Results for crystals of space group P4/mmm that contain nitrogen: maximum zone-centre phonon frequency without LO shift, longitudinal speed of sound, elastic constant C33 and minimum optical phonon frequency

I've put the maximum zone-centre phonon frequency without LO shift, longitudinal speed of sound, elastic constant C33 and minimum optical phonon frequency of 7 crystals of space group P4/mmm that contain nitrogen into the table below. The figures come from PET-OMAD-S calculations run in UPET 0.3.1.

| crystal | max. phonon at Γ, no LO shift (cm⁻¹) | longitudinal speed of sound (km/s) | C33 (GPa) | min. optical phonon at Γ (cm⁻¹) |
|---|---|---|---|---|
| CaMg2BiN | 383.7 | 5.110 | 140.07 | 68.1 |
| CaMg2SbN | 422.1 | 6.048 | 146.16 | 52.6 |
| CaMg2AsN | 521.0 | 6.889 | 167.73 | -87.3 |
| CaMg2PN | 563.4 | 7.896 | 171.63 | -140.3 |
| Hf2SN | 441.7 | 5.088 | 450.61 | -58.4 |
| HfNb2N3 | 628.3 | 6.766 | 564.58 | -91.8 |
| Ti4CN3 | 655.4 | 9.645 | 571.54 | 190.5 |

The longitudinal speed of sound ranges from 5.088 km/s for Hf2SN up to 9.645 km/s for Ti4CN3. There is a general tendency for the maximum zone-centre phonon frequency without LO shift to be higher where the longitudinal speed of sound is higher.

Take CaMg2BiN and Hf2SN, which do not fit: the longitudinal speed of sound of CaMg2BiN is higher (5.110 km/s, against 5.088 km/s for Hf2SN), whilst its maximum zone-centre phonon frequency without LO shift is lower (383.7 cm⁻¹, against 441.7 cm⁻¹). Replacing one element by the next one down its group lowers the longitudinal speed of sound at each step: CaMg2PN 7.896 km/s, CaMg2AsN 6.889 km/s, CaMg2SbN 6.048 km/s, CaMg2BiN 5.110 km/s. If you spot a minus sign among the phonon frequencies, that mode is imaginary, and it shows the structure is unstable in the form we've modelled.